Below are the change in volume per atom and density of states near the Fermi level for 16 point defects in crystals that contain gold. All values come from PBEsol calculations that I ran in GPAW 26.7.0.

```
crystal    crystal structure                      defect  change in volume (%)  DOS within 0.4 eV of the Fermi level (states/eV per atom)
Ti2CuAu                 P4mm                      25% Zr                 4.911                                                       0.59
CuAu2Sn3                R-3c                      25% In                 4.377                                                       0.39
CuAu3                   Cmmm                    12.5% Pt                 0.604                                                       0.29
Au                       bcc  Hf-doped, cell of 32 atoms                 0.386                                                       0.28
Cu2AuSn3            P6_3/mmc  Sb-doped, cell of 36 atoms                 0.281                                                       0.33
TiAu4                   I4/m                     16.7% V                -0.122                                                       0.54
Ga4In2Au3              P-3m1                    6.25% Zn                -0.349                                                       0.33
Ta3Au                  Pm-3n                      25% Zn                -0.670                                                       0.84
AlGaAu                  R-3m  Pt-doped, cell of 24 atoms                -0.681                                                       0.28
CuAuSn2                 P3m1                    16.7% In                -0.745                                                       0.34
Na4MgAu                 I422  Cd-doped, cell of 24 atoms                -0.778                                                       0.38
AuSn               NiAs type  Mo-doped, cell of 32 atoms                -0.941                                                       0.41
Li3Au                  Fm-3m  Ga-doped, cell of 32 atoms                -1.097                                                       0.33
InAuTe2                  R3m                    14.3% Si                -1.119                                                       0.24
MnAuSb          half-Heusler                      25% Co                -1.924                                                       0.76
CuAu5Sn6               P-3m1                      20% Pd                -2.830                                                       0.36
```

There is no consistent pattern linking density of states near the Fermi level to change in volume per atom among these entries. The 6 crystals that contain copper have a mean change in volume per atom of 1.100 %. For the others the mean is -0.730 %. The change in volume per atom ranges from -2.830 % for CuAu5Sn6 with 20% Pd to 4.911 % for Ti2CuAu with 25% Zr.